Table of electron affinity, layer spacing, mean nearest-neighbour distance and energy above the bulk for sheets that contain selenium

Below are the electron affinity, layer spacing, mean nearest-neighbour distance and energy above the bulk of 8 sheets that contain selenium. All values come from LDA calculations run in VASP 6.6.1.

| crystal | form | electron affinity (eV) | layer spacing (Å) | mean nearest-neighbour distance (Å) | energy above the bulk (J/m²) |
|---|---|---|---|---|---|
| GaSe | 2 layers | 4.0 | 7.8375 | 2.42 | 0.1 |
| MoSe2 | 3 layers | 4.3 | 6.3723 | 2.51 | 0.2 |
| WSe2 | 2 layers | 4.0 | 6.4064 | 2.51 | 0.2 |
| PtSnSe4 | 2 layers | 4.9 | 5.2539 | 2.53 | 0.3 |
| ZrSeS | 4 layers | 5.6 | 5.7865 | 2.58 | 0.2 |
| HfSe2 | 2 layers | 5.3 | 5.9911 | 2.64 | 0.2 |
| ZrSe2 | 4 layers | 5.6 | 5.9629 | 2.66 | 0.3 |
| Bi2Se3 | 2 layers | 5.4 | 9.3381 | 2.88 | 0.3 |

There is a tendency for a larger mean nearest-neighbour distance to come with a larger electron affinity, with some exceptions. The trend does not hold for Bi2Se3 and ZrSeS. The mean nearest-neighbour distance is 2.88 Å for Bi2Se3 and 2.58 Å for ZrSeS, while the electron affinity is 5.4 eV for Bi2Se3, which is smaller than the 5.6 eV of ZrSeS.